Calculated values: mean nearest-neighbour distance, density of states near the Fermi level and density of crystals that contain nickel

Calculations with PBEsol, performed in the unnamed code, provide the mean nearest-neighbour distance, density of states near the Fermi level and density of the 12 crystals that contain nickel shown below.

```
crystal,mean nearest-neighbour distance (Å),DOS within 0.2 eV of the Fermi level (states/eV per atom),density (g/cm³)
NiW (P4/mmm),2.6293,0.9,15.55
NbNi2Rh (P4/mmm),2.6032,0.5,10.21
AlNi2Mo (Heusler),2.5299,0.8,8.00
Al3Ni2Ru (P4/mmm),2.5083,0.4,6.75
Al2Ni (P2_1/m),2.4690,0.5,4.69
AlNiCu2 (F-43m),2.4686,0.4,7.63
Co2Ni3Cu2 (Cm),2.4288,1.1,9.38
CrNi3 (Fm-3m),2.4027,1.1,8.87
CaNi2P2 (I4/mmm),2.3967,0.4,5.28
CoNi3Si4 (R3),2.3294,0.3,6.60
Ni2Si (P6_3/mmc),2.3083,0.6,7.58
LaNiC2 (Amm2),1.8617,0.5,6.82
```

Of the crystals listed, NiW has the highest density, at 15.55 g/cm³, and Al2Ni has the lowest, at 4.69 g/cm³. A higher density tends to go with a higher density of states near the Fermi level, although the relation is not strict. The tendency does not hold for NbNi2Rh and AlNi2Mo: NbNi2Rh has the higher density of the two, 10.21 g/cm³ against 8.00 g/cm³, but its density of states near the Fermi level, 0.5 states/eV per atom, is lower than that of AlNi2Mo, 0.8 states/eV per atom. A further exception is Al3Ni2Ru, whose density of 6.75 g/cm³ is higher than the 4.69 g/cm³ of Al2Ni, yet whose density of states near the Fermi level of 0.4 states/eV per atom is lower than that of Al2Ni (0.5 states/eV per atom).